Results for sheets that contain tellurium: layer spacing, interlayer binding energy and mean nearest-neighbour distance

The values of layer spacing, interlayer binding energy and mean nearest-neighbour distance shown here for 9 sheets that contain tellurium were obtained from calculations with rev-vdW-DF2, run in Quantum ESPRESSO 7.5.

| crystal | form | layer spacing (Å) | binding energy of the two layers (J/m²) | mean nearest-neighbour distance (Å) |
|---|---|---|---|---|
| CoTe2 | parallel, Te over a deeper Te | 5.598 | 0.64 | 2.5498 |
| MoTeSe | turned 180°, Te over Mo | 6.807 | 0.35 | 2.6064 |
| SnTeS | parallel, Te over S | 7.079 | 0.20 | 2.7523 |
| MoTe2 | parallel, Te over a hollow | 7.080 | 0.34 | 2.7373 |
| WTe2 | parallel, Te over a hollow | 7.114 | 0.33 | 2.7419 |
| PtTe | parallel, Te over Te | 7.543 | 0.35 | 2.6335 |
| GaInTe2 | parallel, Te over a hollow | 8.662 | 0.24 | 2.7063 |
| GeBi2Te4 | turned 180°, Te over a deeper Te | 14.072 | 0.30 | 3.0397 |
| PbBi2Te4 | turned 180°, Te over a deeper Te | 14.334 | 0.29 | 3.1446 |

In most pairs of crystals, the one with the higher interlayer binding energy has the smaller mean nearest-neighbour distance. The comparison of WTe2 with GaInTe2 runs against the tendency: the interlayer binding energy of WTe2 is higher (0.33 J/m² against 0.24 J/m²), whereas its mean nearest-neighbour distance is larger (2.7419 Å against 2.7063 Å).